The table below gives the band gap, formation energy and effective hole mass of 10 crystals that contain tin, calculated with r2SCAN+D3(BJ) in GPAW. The mean atomic mass in the table is not a result of the calculations. It follows directly from the formula.

```
crystal           mean atomic mass (u)  band gap (eV)  formation energy (eV/atom)  hole mass (mₑ)
TiSn2S6 (C2/m)                    53.1          0.603                      -0.882             0.7
PtSn2S6 (C2/m)                    69.4          1.524                      -0.592             0.8
ZrSn3Se8 (P-3m1)                  89.9          0.416                      -0.680             0.4
ZnSn2O3 (Cmm2)                    58.5          0.772                      -1.303             0.4
SnPbAs2 (R3m)                    118.9          0.533                      -0.013             0.4
ZrSn3S8 (P-3m1)                   58.7          0.920                      -0.874             0.6
PtSnS4 (P2/m)                     73.7          1.185                      -0.577             0.9
ZnSn5O6 (Pm)                      62.9          0.740                      -1.354             0.8
Pt2SnSe4S2 (C2)                   98.8          0.928                      -0.489             0.7
SnF4 (I4/mmm)                     38.9          4.327                      -2.657             3.0
```

Crystals with a larger band gap tend, on the whole, to have a larger effective hole mass as well. An exception can be seen in ZnSn2O3, whose band gap (0.772 eV) is larger than that of TiSn2S6 (0.603 eV), while its effective hole mass (0.4 mₑ) is smaller than that of TiSn2S6 (0.7 mₑ). The band gap is largest for SnF4 and smallest for ZrSn3Se8, at 4.327 eV and 0.416 eV.